Calculations with PBE in ABINIT 10.8.3 provided the Fermi velocity and density of states near the Fermi level of 11 crystals of space group P4/mmm that contain nitrogen, which are presented in the following table. The mean atomic mass given in the table is not a calculated quantity. It follows directly from the chemical formula.

| crystal | mean atomic mass (u) | mean Fermi velocity (×10⁵ m/s) | DOS within 0.2 eV of the Fermi level (states/eV per atom) |
|---|---|---|---|
| Hf2CN | 95.75 | 9.0 | 0.219 |
| ZrHfN2 | 74.43 | 10.1 | 0.313 |
| ZrInCN | 58.02 | 7.3 | 0.211 |
| ZrMoN2 | 53.80 | 5.0 | 0.666 |
| Zr2CN | 52.12 | 7.9 | 0.256 |
| CrInCN | 48.21 | 3.8 | 0.500 |
| TiInCN | 47.18 | 5.2 | 0.324 |
| ZrTiN2 | 41.78 | 7.2 | 0.425 |
| Ti2PN | 35.18 | 5.1 | 0.580 |
| V2CN | 31.98 | 4.6 | 0.666 |
| Ti2CN | 30.44 | 5.9 | 0.319 |

In the sequence Ti2CN 0.319 states/eV per atom, Zr2CN 0.256 states/eV per atom, Hf2CN 0.219 states/eV per atom, only one element changes, descending one group of the periodic table, and each step lowers the density of states near the Fermi level. The data suggest an inverse tendency: where the density of states near the Fermi level is higher, the Fermi velocity is usually lower.

An exception is ZrHfN2. Its density of states near the Fermi level (0.313 states/eV per atom) is higher than that of ZrInCN (0.211 states/eV per atom), yet its Fermi velocity, 10.1 ×10⁵ m/s, is higher than the 7.3 ×10⁵ m/s of ZrInCN. ZrHfN2 and Ti2CN have nearly the same density of states near the Fermi level (0.313 states/eV per atom and 0.319 states/eV per atom), yet their Fermi velocity values differ clearly, at 10.1 ×10⁵ m/s against 5.9 ×10⁵ m/s.